For 17 crystals that contain oxygen the table gives minimum direct gaps. The numbers were calculated with WC, run in Elk 10.4.9. The atoms sit where a prior r2SCAN relaxation put them. The formula alone gives the mean atomic mass. It does not depend on the calculations.

<table>
<tr><th>crystal</th><th>structure</th><th>minimum direct gap (eV)</th><th>mean atomic mass (u)</th></tr>
<tr><td>ZnO</td><td>wurtzite</td><td>0.70</td><td>41</td></tr>
<tr><td>MgScNO</td><td>P4/mmm</td><td>0.81</td><td>25</td></tr>
<tr><td>SnO2</td><td>rutile</td><td>0.91</td><td>50</td></tr>
<tr><td>TiSnO3</td><td>cubic perovskite</td><td>1.06</td><td>43</td></tr>
<tr><td>Zr2N2O</td><td>I4/mmm</td><td>1.88</td><td>45</td></tr>
<tr><td>SnPbO3</td><td>P4mm</td><td>2.11</td><td>75</td></tr>
<tr><td>PbZrO3</td><td>cubic perovskite</td><td>2.36</td><td>69</td></tr>
<tr><td>KNbO3</td><td>P4mm</td><td>2.44</td><td>36</td></tr>
<tr><td>TiO2</td><td>P4_2/nmc</td><td>2.52</td><td>27</td></tr>
<tr><td>HfPbO3</td><td>P4mm</td><td>2.57</td><td>87</td></tr>
<tr><td>BaTiO3</td><td>Amm2</td><td>2.66</td><td>47</td></tr>
<tr><td>YTaO4</td><td>Cmmm</td><td>2.73</td><td>56</td></tr>
<tr><td>La2SO2</td><td>P-3m1</td><td>3.06</td><td>68</td></tr>
<tr><td>BiOF</td><td>R-3m</td><td>3.09</td><td>81</td></tr>
<tr><td>SrO</td><td>rock salt</td><td>3.31</td><td>52</td></tr>
<tr><td>ScInO3</td><td>R-3</td><td>3.36</td><td>42</td></tr>
<tr><td>Li2O</td><td>antifluorite</td><td>5.38</td><td>10</td></tr>
</table>

Looking at minimum direct gap, the range runs from 0.70 eV for ZnO up to 5.38 eV for Li2O. Plot mean atomic mass against minimum direct gap for this set and you get a scatter without an obvious trend. For the 3 crystals that contain tin, the mean minimum direct gap comes to 1.36 eV. The others average 2.63 eV. TiO2 and HfPbO3 match in minimum direct gap, 2.52 eV to 2.57 eV, yet differ clearly in mean atomic mass, 27 u to 87 u.